Calculated maximum shift of a host atom and gap between filled and empty levels of 8 selenium vacancies. Method PBEsol, program unnamed.

```
crystal       crystal structure                                                       defect  max. shift of a host atom (Å)  gap between filled and empty levels (eV)
SnPb5Se2S4                 Cmmm                   Se vacancy (site 1 of 2), cell of 23 atoms                          0.154                                       0.0
SnPbSe2                      Cm                   Se vacancy (site 4 of 6), cell of 23 atoms                          0.240                                       0.0
TaNbWSe4S2                    –            Se vacancy (site 2 of 4), sheet, cell of 26 atoms                          0.337                                       0.0
ZrSeS                         –                          Se vacancy, sheet, cell of 35 atoms                          0.405                                       0.0
PtSnSe4                       –  Se vacancy (next to 1 Pt and 2 Sn), sheet, cell of 35 atoms                          0.586                                       0.6
Ga2Se2S                    Imm2                                 Se vacancy, cell of 44 atoms                          0.711                                       1.3
MgCdSeS                    P3m1                                 Se vacancy, cell of 35 atoms                          0.891                                       1.6
Cd3Hg3Te4Se2                 Cm                   Se vacancy (site 1 of 2), cell of 23 atoms                          1.557                                       0.3
```

Crystals with a larger gap between filled and empty levels mostly have a larger maximum shift of a host atom. For the Se vacancy in Ga2Se2S the gap between filled and empty levels is larger than for the Se vacancy in Cd3Hg3Te4Se2 (1.3 eV, 0.3 eV), but the maximum shift of a host atom is smaller (0.711 Å, 1.557 Å). The Se vacancy in Cd3Hg3Te4Se2 has the largest maximum shift of a host atom (1.557 Å), and the Se vacancy in SnPb5Se2S4 has the smallest maximum shift of a host atom (0.154 Å).